**Ionisation energy, mean nearest-neighbour distance, electron affinity and band gap computed for films that contain lithium**

The table below lists the ionisation energy, mean nearest-neighbour distance, electron affinity and band gap of 6 films that contain lithium, calculated with r2SCAN+D3(BJ)-ATM in the unnamed code.

| crystal | crystal structure | film | ionisation energy (eV) | mean nearest-neighbour distance (Å) | electron affinity (eV) | band gap (eV) |
|---|---|---|---|---|---|---|
| Li2MgZrO4(100) | I-4m2 | 6.3 Å | 5.3 | 2.04 | 1.9 | 3.4 |
| Na2LiRh3O6(010) | C2/m | 14.1 Å | 3.6 | 2.08 | 3.4 | 0.2 |
| Li2O(311) | antifluorite | 9.7 Å | 4.3 | 1.85 | 1.3 | 3.0 |
| LiTaO3(11-20) | R3c | 5.2 Å | 6.6 | 1.86 | 2.2 | 4.5 |
| Na5LiC6(010) | Imm2 | 18.2 Å | 4.9 | 1.88 | 1.3 | 3.6 |
| Li2TiF6(001) | P4_2/mnm | 4.5 Å | 8.9 | 1.88 | 3.6 | 5.3 |

Among the crystals considered, Li2TiF6(001) has the largest band gap (5.3 eV) and Na2LiRh3O6(010) the smallest (0.2 eV). In general, a larger band gap is accompanied by a higher ionisation energy. One departure from the trend involves Na5LiC6(010) and Li2MgZrO4(100): Na5LiC6(010) has the larger band gap of the two (3.6 eV versus 3.4 eV) but the lower ionisation energy (4.9 eV versus 5.3 eV).